# Overview of ionisation energy, electron affinity and band gap in films that contain aluminium

The following 7 films that contain aluminium were calculated with PBE in GPAW 26.7.0. The table gives their ionisation energy, electron affinity and band gap. The calculations use geometries relaxed earlier with r2SCAN.

| crystal | crystal structure | film | ionisation energy (eV) | electron affinity (eV) | band gap (eV) |
|---|---|---|---|---|---|
| AlAgO2(010) | Pna2_1 | 3.4 Å | 6.07 | 4.46 | 1.614 |
| AlInP2(100) | Pmn2_1 | 6.0 Å | 5.44 | 4.21 | 1.230 |
| AlGaIn2P4(010) | Cm | 6.1 Å | 5.35 | 4.67 | 0.681 |
| AlInSbP(11-20) | R3m | 4.3 Å | 5.32 | 3.63 | 1.688 |
| AlGaInAs3(11-20) | P3m1 | 8.2 Å | 4.99 | 3.78 | 1.206 |
| Al2GaSb2As(010) | Imm2 | 6.4 Å | 4.95 | 4.77 | 0.182 |
| GaAlSb2(010) | Pmc2_1 | 22.5 Å | 4.42 | 3.79 | 0.626 |

There is a positive tendency: where the ionisation energy is higher, the band gap is usually larger. The tendency does not hold for AlInP2(100) and AlInSbP(11-20). Although AlInP2(100) has a higher ionisation energy (5.44 eV against 5.32 eV), its band gap is smaller (1.230 eV against 1.688 eV). Of the crystals listed, 4 contain gallium. Their mean band gap is 0.674 eV, while the others average 1.511 eV. AlGaInAs3(11-20) and Al2GaSb2As(010) have nearly the same ionisation energy (4.99 eV and 4.95 eV) but clearly different band gap (1.206 eV and 0.182 eV).